The data cover 12 crystals of the CsCl type. Their density and volume per atom were computed in the unnamed plane-wave code at the PBEsol+D4 level. The mean atomic mass was taken from the formula, not from the calculations.

| crystal | density (g/cm³) | volume per atom (Å³) | mean atomic mass (u) |
|---|---|---|---|
| TiPd | 8.4 | 15.21 | 77.1 |
| AlRu | 8.2 | 12.99 | 64.0 |
| LaSe | 7.6 | 23.80 | 108.9 |
| TlBr | 7.5 | 31.46 | 142.1 |
| TlCl | 7.2 | 27.81 | 119.9 |
| YCu | 6.4 | 19.65 | 76.2 |
| AlNi | 6.2 | 11.50 | 42.8 |
| CsI | 4.9 | 44.20 | 129.9 |
| CaIn | 4.8 | 26.73 | 77.4 |
| TiAl | 4.0 | 15.51 | 37.4 |
| SiF | 2.9 | 13.63 | 23.5 |
| NaCl | 2.4 | 20.14 | 29.2 |

The largest value of the volume per atom is 44.20 Å³, for CsI. The smallest is 11.50 Å³, for AlNi. Crystals with a higher mean atomic mass mostly have a larger volume per atom as well. This is a tendency, and exceptions occur. TiPd and NaCl go against this tendency. TiPd has the higher mean atomic mass of the two (77.1 u against 29.2 u). Yet its volume per atom is smaller (15.21 Å³ against 20.14 Å³).